## Table of surface energy and band gap for films with (11-20) faces

I calculated the surface energy and band gap of 13 films with (11-20) faces with r2SCAN in GPAW, and the table below lists the results.

```
crystal          crystal structure    film  surface energy (J/m²)  band gap (eV)
MgZnSeS(11-20)                P3m1  10.0 Å                  0.476           3.07
MgHgTeSe(11-20)                R3m   4.4 Å                  0.247           2.47
HgPbS2(11-20)                  R3m   4.1 Å                  0.157           2.22
KInS2(11-20)                  R-3m   5.9 Å                  0.441           2.15
ZnPbS2(11-20)                  R3m   7.8 Å                  0.310           1.99
CdSe(11-20)               wurtzite   8.6 Å                  0.324           1.96
CdHg2Te3(11-20)               P3m1   4.6 Å                  0.160           1.81
In3Pd2(11-20)                P-3m1   6.8 Å                  0.924           0.00
WN(11-20)                  WC type  10.0 Å                  1.835           0.00
Si3Ge2C(11-20)                P3m1   5.5 Å                  0.892           0.00
CuAuSnBi(11-20)               P3m1   8.7 Å                  0.616           0.00
HfBe2(11-20)                P6/mmm   5.7 Å                  2.670           0.00
HfSe(11-20)                WC type   3.5 Å                  1.225           0.00
```

Crystals with a higher surface energy mostly have a smaller band gap, though not without exceptions. Compare MgZnSeS(11-20) with CdHg2Te3(11-20): the first has the higher surface energy (0.476 J/m² against 0.160 J/m²) and still the larger band gap (3.07 eV against 1.81 eV). I get a mean band gap of 2.36 eV for the 4 crystals that contain sulfur and 0.69 eV for the remaining ones.